### Surface energy, mean nearest-neighbour distance, work function and density of states near the Fermi level of films with (010) faces

To get a feel for how such data can be read, we start from a table of 14 films with (010) faces. Their surface energy, mean nearest-neighbour distance, work function and density of states near the Fermi level were calculated with PBE in VASP 6.6.1.

| crystal | crystal structure | film | surface energy (J/m²) | mean nearest-neighbour distance (Å) | work function (eV) | DOS within 0.2 eV of the Fermi level (states/eV per atom) |
|---|---|---|---|---|---|---|
| ZrTe(010) | Pnma | 7.6 Å | 0.87 | 2.826 | 3.80 | 0.64 |
| CoNiCuSn(010) | P2_1/m | 4.3 Å | 1.10 | 2.483 | 4.45 | 1.00 |
| Ti2NbN3(010) | Immm | 6.5 Å | 1.23 | 2.075 | 2.86 | 0.41 |
| ZrPtSi2(010) | Pmn2_1 | 11.6 Å | 1.71 | 2.522 | 3.62 | 0.41 |
| CoNiGe2(010) | Pmc2_1 | 6.0 Å | 1.77 | 2.312 | 4.35 | 0.48 |
| TiNbSi4(010) | Amm2 | 7.1 Å | 1.80 | 2.477 | 4.56 | 0.49 |
| HfTaSi(010) | Amm2 | 7.1 Å | 2.04 | 2.673 | 4.51 | 0.86 |
| Zr3TiN2(010) | Amm2 | 3.8 Å | 2.10 | 2.151 | 3.52 | 0.91 |
| ZrHfN(010) | Cmmm | 15.4 Å | 2.11 | 2.233 | 3.30 | 0.65 |
| Co3NiCu(010) | Imm2 | 3.5 Å | 2.15 | 2.381 | 4.69 | 1.34 |
| WMoSi4(010) | Cmmm | 15.8 Å | 2.41 | 2.575 | 4.47 | 0.32 |
| NbMo(010) | Cmmm | 11.5 Å | 2.45 | 2.744 | 4.48 | 0.86 |
| Mo2C(010) | Pbcn | 9.1 Å | 2.97 | 2.081 | 4.15 | 0.72 |
| W5Mo(010) | Cmmm | 20.2 Å | 3.24 | 2.725 | 4.84 | 0.58 |

It is worth checking whether the work function and the density of states near the Fermi level are related, but in this table there is no clear connection between them. Among the crystals listed, 3 contain nickel. Their density of states near the Fermi level averages 0.94 states/eV per atom, compared with 0.62 states/eV per atom for the others.